This update covers 18 crystals that contain zinc, with the band gap and density of each calculated with AM05 in SIESTA 5.4.2.

| crystal | structure | band gap (eV) | density (g/cm³) |
|---|---|---|---|
| Zn3CdAu4 | R-3m | 0.00 | 14.21 |
| Zn3Te2Se | P-3m1 | 0.00 | 6.99 |
| ZnGa4 | P4/nbm | 0.00 | 6.44 |
| SrZn2N2 | P-3m1 | 0.64 | 6.18 |
| ZnO | zinc blende | 0.86 | 5.73 |
| ZnCd2Te3 | Cmc2_1 | 0.95 | 5.69 |
| Ti2ZnSi | Pmmm | 0.00 | 5.48 |
| ZnCd4Se3S2 | Imm2 | 0.90 | 5.21 |
| ZnAl4CdO8 | F-43m | 3.23 | 4.84 |
| MgZn2O3 | I-4m2 | 1.58 | 4.70 |
| Cu2ZnSnS4 | P-42c | 0.25 | 4.59 |
| ZnAl2O4 | spinel | 4.06 | 4.55 |
| Zn4SeS3 | P3m1 | 1.75 | 4.41 |
| Mg3ZnO4 | R-3m | 3.24 | 4.37 |
| MgZnO2 | P-4m2 | 1.99 | 4.21 |
| MgZnO2 | R3m | 1.79 | 4.20 |
| Ca3ZnO4 | Pm-3m | 1.29 | 4.05 |
| Mg3ZnTe2SeS | Pm | 1.40 | 3.71 |

The density ranges from 3.71 g/cm³ for Mg3ZnTe2SeS up to 14.21 g/cm³ for Zn3CdAu4. Where the band gap is larger, the density is usually lower. A case that breaks the pattern is ZnAl4CdO8 next to Ca3ZnO4. Its band gap is larger, 3.23 eV compared with 1.29 eV, and still its density is higher, 4.84 g/cm³ compared with 4.05 g/cm³. The mean density is 7.49 g/cm³ among the 4 crystals that contain cadmium and 4.97 g/cm³ among those that don't.